**Distance to the site's neighbours and maximum gap near the Fermi level for antimony-doped crystals**

This table holds calculated distance to the site's neighbours and maximum gap near the Fermi level of 11 antimony-doped crystals. Method: r2SCAN, program: VASP.

```
crystal,crystal structure,defect,mean distance to neighbours (Å),max. gap near the Fermi level (eV)
Ge4Te3Se,Cm,"Sb-doped, cell of 24 atoms",2.9322,0.251
Si3Sn,P3m1,"Sb-doped, cell of 36 atoms",2.5774,0.266
Si3Ge5Sn2,Cm,"Sb-doped, cell of 30 atoms",2.6627,0.298
SiGe3,R3m,"Sb-doped, cell of 28 atoms",2.6164,0.539
Sc2GeTe4,–,"Sb-doped, sheet, cell of 28 atoms",3.0911,0.564
CsAuTe,Pmma,"Sb-doped, −2.4% biaxial strain in the (001) plane, cell of 24 atoms",2.5973,0.880
Zn3TeSeS,P3m1,"Sb-doped, cell of 36 atoms",2.5467,0.965
K2PtCl4,P4/mmm,"Sb-doped, cell of 28 atoms",2.6491,1.184
CuPN2,I-42d,"Sb-doped, cell of 40 atoms",1.9659,1.376
TiSi4C5,R3m,"Sb-doped, cell of 40 atoms",2.0729,1.707
LiHS,Pmc2_1,"Sb-doped, cell of 24 atoms",1.7102,1.964
```

Sb-doped LiHS has the largest maximum gap near the Fermi level in the table, 1.964 eV, and Sb-doped Ge4Te3Se the smallest, 0.251 eV. The maximum gap near the Fermi level and the distance to the site's neighbours tend to move in opposite directions: a larger maximum gap near the Fermi level mostly comes with a smaller distance to the site's neighbours. Compare Sb-doped Sc2GeTe4 and Sb-doped Si3Sn: the maximum gap near the Fermi level is larger for Sb-doped Sc2GeTe4 (0.564 eV, against 0.266 eV), but the distance to the site's neighbours is larger (3.0911 Å, against 2.5774 Å). Mean maximum gap near the Fermi level: 0.413 eV for the 4 crystals that contain germanium, 1.192 eV for the rest.